## On the mean nearest-neighbour distance, elastic constant C12 and shear modulus of crystals of space group P6/mmm that contain silver

For 9 crystals of space group P6/mmm that contain silver, the mean nearest-neighbour distance, elastic constant C12 and shear modulus were calculated with PET-OMat-S in UPET, and the results are collected in the following table. No calculation enters the mean atomic mass, which is fixed by the formula of each crystal.

```
crystal   mean nearest-neighbour distance (Å)  C12 (GPa)  shear modulus (GPa)  mean atomic mass (u)
Li2Ag                                    2.66      23.87                 13.4                    41
YAl3Ag2                                  2.73      65.57                 38.5                    64
ZrAg3B2                                  2.44     116.51                 53.6                    73
CeCo3Ag2                                 2.67      97.00                 46.0                    89
EuCo3Ag2                                 2.67      74.12                 47.1                    91
TmCo3Ag2                                 2.62      91.84                 53.5                    94
LuCo3Ag2                                 2.61      93.57                 54.0                    95
LaAg2                                    2.99      62.25                 13.8                   118
CaAg3Pt2                                 2.83      71.61                 41.0                   126
```

The values of the elastic constant C12 extend from 23.87 GPa, obtained for Li2Ag, up to 116.51 GPa, obtained for ZrAg3B2. The elastic constant C12 tends to be higher where the shear modulus is higher. Comparison of TmCo3Ag2 with CeCo3Ag2 shows a departure from this pattern. The shear modulus of TmCo3Ag2 is higher (53.5 GPa compared with 46.0 GPa), whereas its elastic constant C12 is lower (91.84 GPa compared with 97.00 GPa).